## Bulk modulus, transverse speed of sound, volume per atom and Poisson's ratio for a set of crystals of two elements

Listed below are 10 crystals of two elements with their bulk modulus, transverse speed of sound, volume per atom and Poisson's ratio. The values were calculated in UPET at the PET-OMat-S level.

| crystal | structure | bulk modulus (GPa) | transverse speed of sound (km/s) | volume per atom (Å³) | Poisson's ratio |
|---|---|---|---|---|---|
| YSb | zinc blende | 36 | 0.760 | 42.09 | 0.4676 |
| Ga3Ag2 | P-3m1 | 65 | 1.071 | 19.40 | 0.4389 |
| CdTe | zinc blende | 34 | 1.521 | 36.38 | 0.3351 |
| Cu3Ag | Pmmn | 124 | 1.773 | 13.34 | 0.3905 |
| SnTe | rock salt | 41 | 1.840 | 32.84 | 0.2785 |
| LaGa3 | Cu3Au type | 60 | 2.101 | 22.45 | 0.2952 |
| Ge3C | P2/m | 69 | 2.921 | 18.09 | 0.2326 |
| WN | WC type | 374 | 2.938 | 10.36 | 0.3368 |
| TaC | rock salt | 323 | 3.537 | 11.22 | 0.2667 |
| VRh3 | Cu3Au type | 245 | 3.733 | 13.72 | 0.2436 |

No crystal in the table had a Poisson's ratio above that of YSb, which was 0.4676, or below that of Ge3C, which was 0.2326. In most cases, a higher transverse speed of sound went with a lower Poisson's ratio.

One counterexample was WN, whose transverse speed of sound of 2.938 km/s was higher than that of SnTe, at 1.840 km/s. Its Poisson's ratio, 0.3368, was nevertheless higher than the 0.2785 found for SnTe. Another exception concerned TaC and Ge3C. Although TaC had the higher transverse speed of sound, at 3.537 km/s against 2.921 km/s, its Poisson's ratio was higher, at 0.2667 against 0.2326 for Ge3C. A pair with nearly equal transverse speed of sound was Ge3C, at 2.921 km/s, and WN, at 2.938 km/s. The Poisson's ratio was 0.2326 for the first and 0.3368 for the second.